## Mean nearest-neighbour distance, maximum zone-centre phonon frequency without LO shift and minimum optical phonon frequency in a set of crystals of space group P4/mmm

For 9 crystals of space group P4/mmm, the table lists the mean nearest-neighbour distance, maximum zone-centre phonon frequency without LO shift and minimum optical phonon frequency as computed with LDA. I ran all calculations in VASP 6.6.1.

| crystal | mean nearest-neighbour distance (Å) | max. phonon at Γ, no LO shift (cm⁻¹) | min. optical phonon at Γ (cm⁻¹) |
|---|---|---|---|
| TaMoN2 | 2.1562 | 490.18 | -330.1 |
| Al2AsN | 2.3456 | 499.57 | -324.2 |
| Ti2Fe4SnC | 2.3973 | 371.75 | -283.4 |
| Sr2ZrSnO6 | 2.1929 | 835.35 | -163.3 |
| La2ScAlO6 | 2.0526 | 778.35 | -136.3 |
| SrTaSeO2 | 2.2945 | 511.28 | -121.0 |
| NbCo2Ir | 2.5927 | 245.11 | 150.7 |
| CoMo | 2.5807 | 241.29 | 184.1 |
| ZrTiCN | 2.1903 | 625.26 | 243.1 |

As a rule, though not without exceptions, the crystals with a higher maximum zone-centre phonon frequency without LO shift are those whose mean nearest-neighbour distance is smaller. Compare Sr2ZrSnO6 and TaMoN2. The maximum zone-centre phonon frequency without LO shift of Sr2ZrSnO6 is higher (835.35 cm⁻¹ against 490.18 cm⁻¹), but its mean nearest-neighbour distance is larger (2.1929 Å against 2.1562 Å), contrary to the tendency. Of all entries, NbCo2Ir has the largest mean nearest-neighbour distance (2.5927 Å) and La2ScAlO6 the smallest (2.0526 Å). In the phonon frequencies I list in this table, a negative value stands for an imaginary frequency, which indicates that the structure is not stable in this form.